This table covers 11 crystals that contain boron. For each, it gives the volume per atom, estimated Vickers hardness and Poisson's ratio, calculated with GFN1-xTB in tblite 0.8.0.

| crystal | structure | volume per atom (Å³) | estimated Vickers hardness (GPa) | Poisson's ratio |
|---|---|---|---|---|
| Al2Ga2BP5 | R3m | 20.0 | 6 | 0.2933 |
| Al5BP6 | Cm | 19.8 | 6 | 0.2889 |
| GaB3P2N2 | Cm | 10.7 | 12 | 0.2840 |
| GaB3P4 | P-43m | 14.6 | 12 | 0.2370 |
| AlB3P4 | P-4m2 | 14.1 | 12 | 0.2347 |
| B5SbAs2P2 | Imm2 | 13.2 | 18 | 0.1923 |
| B5SbAs2P2 | R3m | 13.3 | 18 | 0.1897 |
| B6SbAsP4 | C222 | 12.8 | 18 | 0.1849 |
| B4As3P | P-43m | 12.8 | 20 | 0.1749 |
| B6P5N | P31m | 10.8 | 24 | 0.1735 |
| B3PN2 | Imm2 | 7.8 | 35 | 0.1696 |

For volume per atom, Al2Ga2BP5 stands at the top with 20.0 Å³. B3PN2 stands at the bottom with 7.8 Å³. Estimated Vickers hardness and volume per atom mostly run in opposite directions. A higher estimated Vickers hardness usually comes with a smaller volume per atom. An exception is B5SbAs2P2 (Imm2). Its estimated Vickers hardness of 18 GPa is higher than the 12 GPa of GaB3P2N2. Its volume per atom of 13.2 Å³ is larger than the 10.7 Å³ of GaB3P2N2. On average, the volume per atom is 18.0 Å³ for the 3 crystals that contain aluminium. For the rest, it is 12.0 Å³.